# Computed density and band gap for crystals of space group I-42d

Listed are 12 crystals of space group I-42d with their density and band gap, each calculated with PBE+D3 in CP2K.

| crystal | density (g/cm³) | band gap (eV) |
|---|---|---|
| CuInS2 | 4.73 | 0.00 |
| InCuSe2 | 5.66 | 0.00 |
| InAgSe2 | 5.66 | 0.00 |
| GaAgTe2 | 5.84 | 0.25 |
| CdBi2S4 | 5.92 | 0.94 |
| AgGaS2 | 4.68 | 0.99 |
| ZnBi2S4 | 5.57 | 1.18 |
| MgCdTe2 | 4.74 | 1.32 |
| MgSiP2 | 2.28 | 1.43 |
| LiInSe2 | 4.50 | 1.61 |
| SnO2 | 3.80 | 2.38 |
| MgSiN2 | 3.11 | 3.65 |

A larger band gap mostly goes with a lower density. The tendency does not hold for CdBi2S4 and CuInS2: the band gap of CdBi2S4 is larger (0.94 eV against 0.00 eV), but its density, 5.92 g/cm³, is higher than that of CuInS2, 4.73 g/cm³. For the 3 crystals that contain magnesium, the density averages 3.38 g/cm³. The remaining crystals average 5.15 g/cm³. Measured band gaps are usually larger than those obtained with PBE+D3.